**Band gaps for crystals of space group Imm2**

For 10 crystals of space group Imm2, I calculated the band gaps with LDA, using FLEUR. The values are collected below. These values refer to structures relaxed beforehand with PBEsol. The mean atomic mass follows from the formula alone and was not calculated.

```
crystal     band gap (eV)  mean atomic mass (u)
GaIn2BiSb2           0.00                 125.3
IrRu3                0.00                 123.9
CoNiPt               0.00                 104.2
Cu3Pt                0.00                  96.4
TaNbN2               0.39                  75.5
AlIn2As2P            0.37                  72.9
Sc2Ga2InN5           1.35                  41.4
Ti2MoCN2             0.00                  38.6
Sc3AlInN5            0.97                  34.7
B3P2N                0.63                  18.1
```

The mean atomic mass and the band gap broadly move in opposite directions. Crystals with a higher mean atomic mass mostly have a smaller band gap. This does not hold for TaNbN2 and Ti2MoCN2. Although the mean atomic mass of TaNbN2 is higher (75.5 u compared with 38.6 u), its band gap is larger (0.39 eV compared with 0.00 eV). Of the crystals listed, 5 contain nitrogen. Their mean band gap is 0.67 eV, while the others have a mean of 0.07 eV.

With LDA, calculated band gaps tend to be smaller than the measured values.